**Band gap and electron affinity for a set of films with (100) faces that contain oxygen**

Values of band gap and electron affinity for 6 films with (100) faces that contain oxygen are given below. They were calculated with SIESTA at the RPBE level. The crystal structures were relaxed beforehand with PBE.

| crystal | crystal structure | film | band gap (eV) | electron affinity (eV) |
|---|---|---|---|---|
| SnSiO4(100) | Pmn2_1 | 7.5 Å | 0.35 | 5.81 |
| Ga2O3(100) | C2/m | 18.2 Å | 2.05 | 4.81 |
| YTaO4(100) | P2_1 | 5.2 Å | 3.01 | 3.37 |
| LiGeBO4(100) | I-4 | 6.8 Å | 3.45 | 3.51 |
| ZrO2(100) | Pca2_1 | 13.3 Å | 3.64 | 3.26 |
| SiO2(100) | C222_1 | 4.4 Å | 5.53 | 2.76 |

Crystals with a larger electron affinity mostly have a smaller band gap. The tendency does not hold for LiGeBO4(100) and YTaO4(100). Here LiGeBO4(100) has the larger electron affinity, 3.51 eV against 3.37 eV, but a larger band gap, 3.45 eV against 3.01 eV. The band gap ranges from 0.35 eV for SnSiO4(100) to 5.53 eV for SiO2(100).